This entry lists 15 crystals of space group P-62m that contain nitrogen together with their lattice parameter a and formation energy, which I obtained from r2SCAN calculations in VASP 6.6.1. The mean atomic mass is not a result of the calculations. It follows directly from the formula.

```
crystal,a (Å),mean atomic mass (u),formation energy (eV/atom)
Sr2H3NO6,6.60,24.02,-1.71
Ca2H3NO6,6.33,16.10,-1.70
Ba2H3NO6,6.93,32.31,-1.68
HfTa5N6,5.23,97.27,-1.44
Ta2NbN3,5.21,82.80,-1.38
Ta5NbN6,5.21,90.14,-1.37
TaN,5.21,97.48,-1.37
TaNb4VN6,5.06,57.30,-1.35
TaNb5N6,5.14,60.79,-1.34
Ta5VN6,5.16,86.64,-1.34
TaV5N6,4.85,43.31,-1.27
Hf3WMo2N6,5.14,82.94,-1.00
TaNb5C3N3,5.25,60.29,-0.99
Hf3W2MoN6,5.12,90.26,-0.98
Ta2RuN3,5.16,84.17,-0.88
```

I see the formation energy and the lattice parameter a moving in opposite directions in most cases: a crystal with a higher formation energy usually has a smaller lattice parameter a. TaNb5C3N3 does not fit this: its formation energy is higher than that of TaNb4VN6 (-0.99 eV/atom against -1.35 eV/atom), yet its lattice parameter a is larger (5.25 Å against 5.06 Å). Along Ca2H3NO6 6.33 Å, Sr2H3NO6 6.60 Å, Ba2H3NO6 6.93 Å, each step down the group raises the lattice parameter a.